### Calculated minimum direct gaps, crystals that contain caesium

For 7 crystals that contain caesium, the minimum direct gaps were calculated with G0W0@PBE using ABINIT. The results are tabulated below. Structures used here came from an earlier relaxation with LDA. Mean atomic mass was not a result of the runs. It was worked out from each formula.

```
crystal           structure  minimum direct gap (eV)  mean atomic mass (u)
CsPbI3     cubic perovskite                      1.6                144.16
CsPbBr3    cubic perovskite                      2.2                115.96
CsPbBr2Cl            P4/mmm                      2.3                107.07
Cs2Te              P6_3/mmc                      3.2                131.14
Cs2Te          antifluorite                      3.9                131.14
CsKHI                  P4mm                      5.1                 74.98
CsCaH3     cubic perovskite                      5.3                 35.20
```

The largest minimum direct gap in the table was found for CsCaH3, at 5.3 eV. The smallest minimum direct gap was that of CsPbI3, at 1.6 eV. A larger minimum direct gap tended to go with a lower mean atomic mass in this table. Cs2Te (antifluorite) and CsPbBr2Cl were one exception. Although Cs2Te (antifluorite) had the larger minimum direct gap (3.9 eV, against 2.3 eV for CsPbBr2Cl), its mean atomic mass of 131.14 u was higher than the 107.07 u of CsPbBr2Cl. For the 3 crystals that contain lead, the mean minimum direct gap came to 2.0 eV. For the remaining crystals it came to 4.4 eV.